This table reports calculated maximum shift of a host atom, defect formation energy, outward shift of the neighbours and maximum gap near the Fermi level for 10 point defects in crystals that contain indium. The calculations used r2SCAN in GPAW.

| crystal | crystal structure | defect | max. shift of a host atom (Å) | defect formation energy (eV) | mean outward shift of neighbours (Å) | max. gap near the Fermi level (eV) |
|---|---|---|---|---|---|---|
| Al2GaInSe6 | R3 | Se vacancy (site 1 of 2), cell of 29 atoms | 1.3 | 2.147 | 0.0 | 0.9 |
| InCuGeSe4 | I-4 | Cu-on-In antisite, cell of 35 atoms | 0.2 | 1.972 | -0.2 | 1.1 |
| Y2InN3 | P-3m1 | Y-on-In antisite, cell of 24 atoms | 0.0 | -3.812 | 0.0 | 1.4 |
| InAlN2 | P3m1 | Al-on-In antisite, cell of 36 atoms | 0.2 | -3.329 | -0.2 | 1.6 |
| GaInAs2 | R3m | In-on-Ga antisite, cell of 28 atoms | 0.1 | 0.009 | 0.1 | 0.2 |
| KInTe2 | I4/mcm | Te vacancy, cell of 31 atoms | 0.4 | 2.224 | -0.3 | 1.1 |
| Al5InAs6 | Cm | As vacancy (site 2 of 6), cell of 23 atoms | 0.9 | 3.099 | -0.1 | 0.5 |
| AlIn2SbP2 | Imm2 | In-on-Al antisite, cell of 30 atoms | 0.2 | 0.362 | 0.1 | 0.7 |
| In2AsP | R3m | As-on-P antisite, cell of 28 atoms | 0.1 | -0.036 | 0.1 | 0.5 |
| AlGa2In2As5 | Cm | Al-on-Ga antisite (site 2 of 2), cell of 30 atoms | 0.0 | -0.364 | 0.0 | 0.9 |

A higher defect formation energy generally goes with a larger maximum shift of a host atom in this set. The In-on-Ga antisite in GaInAs2 and the Al-on-In antisite in InAlN2 run counter to this trend. The defect formation energy is 0.009 eV for the In-on-Ga antisite in GaInAs2 and -3.329 eV for the Al-on-In antisite in InAlN2, whereas the maximum shift of a host atom is 0.1 Å and 0.2 Å, so that the maximum shift of a host atom of the In-on-Ga antisite in GaInAs2 is smaller despite its higher defect formation energy.

All defects are taken as neutral. Their energies are given for atoms exchanged with the pure elements.